Summary of band gap and density in crystals that contain sodium

This table covers 8 crystals that contain sodium. Their band gap and density were calculated in VASP at the r2SCAN level.

| crystal | structure | band gap (eV) | density (g/cm³) |
|---|---|---|---|
| NaBiSO | I4_1md | 0.61 | 6.086 |
| NaAgAs | P6_3/mmc | 0.00 | 5.871 |
| NaBiSe2 | P3m1 | 1.51 | 4.851 |
| Cs2NaBiI6 | I4/mmm | 2.55 | 4.419 |
| Na3YF6 | P2_1/c | 7.59 | 3.248 |
| NaAlAgBS4 | I-4 | 2.75 | 3.210 |
| Na2LiSb | Heusler | 1.14 | 2.993 |
| Na2F | CdI2 type | 0.00 | 1.877 |

Of all entries, NaBiSO has the highest density, at 6.086 g/cm³, and Na2F the lowest, at 1.877 g/cm³. No clear link between density and band gap appears in these data.

Calculations of this kind do not show whether all of these crystals can be made, and some exist only on paper.